Calculated values of ionisation energy, mean nearest-neighbour distance and band gap, films with (110) faces that contain oxygen

The following 16 films with (110) faces that contain oxygen were calculated with PBEsol in the unnamed code. The table gives their ionisation energy, mean nearest-neighbour distance and band gap.

| crystal | crystal structure | film | ionisation energy (eV) | mean nearest-neighbour distance (Å) | band gap (eV) |
|---|---|---|---|---|---|
| LaTaO4(110) | Cmc2_1 | 3.8 Å | 6.015 | 1.956 | 4.291 |
| Ba2Sn3O8(110) | C2/m | 5.7 Å | 4.921 | 2.112 | 2.024 |
| SiO2(110) | rutile | 14.8 Å | 7.904 | 1.741 | 3.893 |
| MgZn4O5(110) | I4/mmm | 8.5 Å | 5.014 | 2.110 | 1.125 |
| Ca3CdO4(110) | P4/mmm | 9.5 Å | 4.192 | 2.324 | 1.913 |
| MgZnO2(110) | P4/mmm | 8.5 Å | 4.559 | 2.107 | 1.278 |
| TiO2(110) | I4_1/amd | 4.0 Å | 6.014 | 1.822 | 1.894 |
| GeO2(110) | rutile | 6.3 Å | 8.076 | 1.824 | 1.888 |
| Bi2SeO6(110) | Ccce | 8.0 Å | 6.598 | 1.896 | 2.598 |
| PaYO4(110) | I4_1/amd | 7.5 Å | 4.973 | 2.176 | 3.003 |
| SnPbO3(110) | Cmcm | 12.4 Å | 5.587 | 2.104 | 1.679 |
| K2O(110) | antifluorite | 11.2 Å | 2.518 | 2.667 | 1.174 |
| AlWO4(110) | C2/m | 9.7 Å | 5.398 | 1.860 | 1.012 |
| TaGaO4(110) | I4_1/amd | 4.5 Å | 8.013 | 1.920 | 2.538 |
| Ba2YNbO6(110) | Fm-3m | 8.9 Å | 5.353 | 2.141 | 2.396 |
| ThSiO4(110) | I4_1/amd | 7.6 Å | 7.015 | 1.758 | 4.115 |

Of the crystals in the table, K2O(110) has the largest mean nearest-neighbour distance, at 2.667 Å, and SiO2(110) has the smallest mean nearest-neighbour distance, at 1.741 Å. The ionisation energy mostly decreases as the mean nearest-neighbour distance increases, with some exceptions. The tendency does not hold for TaGaO4(110) and TiO2(110). Although TaGaO4(110) has a larger mean nearest-neighbour distance (1.920 Å against 1.822 Å), its ionisation energy is higher (8.013 eV against 6.014 eV). A further case concerns LaTaO4(110) and AlWO4(110). Here LaTaO4(110) has the larger mean nearest-neighbour distance, 1.956 Å against 1.860 Å for AlWO4(110), and its ionisation energy (6.015 eV) is still higher than that of AlWO4(110) (5.398 eV). Despite a similar mean nearest-neighbour distance of 1.824 Å for GeO2(110) and 1.860 Å for AlWO4(110), the two differ in ionisation energy: 8.076 eV against 5.398 eV.